Using PET-OMAD-S in UPET 0.3.1, we calculated the density and volume per atom of 11 crystals of space group P4/mmm, and the results are listed below. The column for mean atomic mass is taken from the formula of each crystal, not from the calculations.

<table>
<tr><th>crystal</th><th>density (g/cm³)</th><th>mean atomic mass (u)</th><th>volume per atom (Å³)</th></tr>
<tr><td>Al2Ru</td><td>5.20</td><td>52</td><td>16.507</td></tr>
<tr><td>Al2NiRh</td><td>7.13</td><td>54</td><td>12.543</td></tr>
<tr><td>TiNbPb2O6</td><td>8.54</td><td>65</td><td>12.667</td></tr>
<tr><td>Ba2SO</td><td>4.93</td><td>81</td><td>27.187</td></tr>
<tr><td>Y2SbP</td><td>5.38</td><td>83</td><td>25.484</td></tr>
<tr><td>HfTaPb2O6</td><td>10.68</td><td>87</td><td>13.521</td></tr>
<tr><td>Cs2BrCl</td><td>4.42</td><td>95</td><td>35.774</td></tr>
<tr><td>CdSnSe2</td><td>6.69</td><td>97</td><td>24.135</td></tr>
<tr><td>MgPbSe2</td><td>6.46</td><td>97</td><td>25.009</td></tr>
<tr><td>TaV</td><td>12.52</td><td>116</td><td>15.379</td></tr>
<tr><td>Pt8SiGe3</td><td>15.51</td><td>151</td><td>16.116</td></tr>
</table>

A higher density mostly comes with a smaller volume per atom in this table, though not in every case. Counterexample: Pt8SiGe3, density 15.51 g/cm³, volume per atom 16.116 Å³, against Al2NiRh, density 7.13 g/cm³, volume per atom 12.543 Å³. The density is higher for Pt8SiGe3, the volume per atom larger. Why is Pt8SiGe3 denser than Al2NiRh when its volume per atom is larger? Its mean atomic mass is 151 u, while that of Al2NiRh is 54 u. With density equal to mean atomic mass over volume per atom, the heavier atoms outweigh the extra volume. The table spans volume per atom values from 12.543 Å³ for Al2NiRh up to 35.774 Å³ for Cs2BrCl.